# Minimum direct gap and ionisation energy across films with (100) faces

The minimum direct gap and ionisation energy in this table come from HSE06 calculations in the unnamed plane-wave code and cover 10 films with (100) faces.

| crystal | crystal structure | film | minimum direct gap (eV) | ionisation energy (eV) |
|---|---|---|---|---|
| InAg2BS4(100) | I-4 | 8.3 Å | 2.533 | 5.93 |
| Zn4BeTe2Se3(100) | Imm2 | 4.0 Å | 2.975 | 5.89 |
| GaAg2BS4(100) | I-4 | 13.7 Å | 2.377 | 6.32 |
| SrS3(100) | Aea2 | 13.5 Å | 2.194 | 5.06 |
| SrAlGaSe4(100) | P4/nbm | 3.8 Å | 3.441 | 6.35 |
| SrCu2SiS4(100) | I-42m | 15.3 Å | 2.526 | 5.58 |
| Cd2SiSnP4(100) | I-4 | 14.4 Å | 1.575 | 5.32 |
| Ca2SnO4(100) | Pbam | 14.3 Å | 3.125 | 6.56 |
| Mg2AlAgS4(100) | I-42m | 11.3 Å | 2.658 | 6.93 |
| Mg2InCuS4(100) | I-42m | 14.0 Å | 2.474 | 5.77 |

On the whole, ionisation energy rises with minimum direct gap in this table, with some exceptions. One case against the trend: for Zn4BeTe2Se3(100) the minimum direct gap is 2.975 eV and the ionisation energy is 5.89 eV, for GaAg2BS4(100) the minimum direct gap is 2.377 eV and the ionisation energy is 6.32 eV. The larger minimum direct gap here comes with the lower ionisation energy.

SrAlGaSe4(100) and Mg2AlAgS4(100) likewise do not fit. Of the two, SrAlGaSe4(100) has the larger minimum direct gap, 3.441 eV as opposed to 2.658 eV, yet I get an ionisation energy of 6.35 eV for SrAlGaSe4(100), which is lower than the 6.93 eV of Mg2AlAgS4(100). The highest ionisation energy in the table belongs to Mg2AlAgS4(100) (6.93 eV), the lowest to SrS3(100) (5.06 eV). Of the entries, 3 contain silver. Their mean ionisation energy is 6.39 eV, while the other crystals come to 5.79 eV.